### Calculated density of states near the Fermi level and work function of films that contain ruthenium

The following table summarises the density of states near the Fermi level and work function of 14 films that contain ruthenium, each calculated with LDA as implemented in SIESTA 5.4.2. We did not relax the structures again. They had already been relaxed with PBEsol.

| crystal | crystal structure | film | DOS within 0.2 eV of the Fermi level (states/eV per atom) | work function (eV) |
|---|---|---|---|---|
| CoNiRu(010) | Imm2 | 3.5 Å | 2.407 | 5.077 |
| CoRu(11-20) | R-3m | 6.4 Å | 1.556 | 4.582 |
| CoRu3(001) | C2/m | 4.6 Å | 1.539 | 5.007 |
| NiPtRu2(11-20) | P3m1 | 8.1 Å | 1.499 | 4.780 |
| RhRu(100) | C2 | 12.6 Å | 1.150 | 4.816 |
| IrRu(11-20) | R-3m | 4.0 Å | 1.148 | 4.689 |
| TaNbRu2(110) | P4/mmm | 4.3 Å | 0.984 | 4.255 |
| V2CoRuGe2(100) | Pmn2_1 | 3.8 Å | 0.946 | 4.658 |
| TiTaRu2(100) | Pmma | 8.8 Å | 0.609 | 4.544 |
| Sc3RuC4(100) | Immm | 8.2 Å | 0.601 | 3.185 |
| CoNi2RuSi8(100) | – | 8 Å, Ru at the surface | 0.452 | 5.072 |
| Al2CuRu(110) | P4/mmm | 6.4 Å | 0.435 | 4.858 |
| Co2Ru3B10(100) | – | 7 Å, Co at the surface | 0.414 | 5.174 |
| RuWO5(010) | Amm2 | 7.8 Å | 0.213 | 5.589 |

Knowing the work function of a crystal in this set tells one little about its density of states near the Fermi level. The work function hardly distinguishes NiPtRu2(11-20) (4.780 eV) from Al2CuRu(110) (4.858 eV), but the density of states near the Fermi level does: 1.499 states/eV per atom against 0.435 states/eV per atom. At the two ends of the range in work function are RuWO5(010), with 5.589 eV, and Sc3RuC4(100), with 3.185 eV.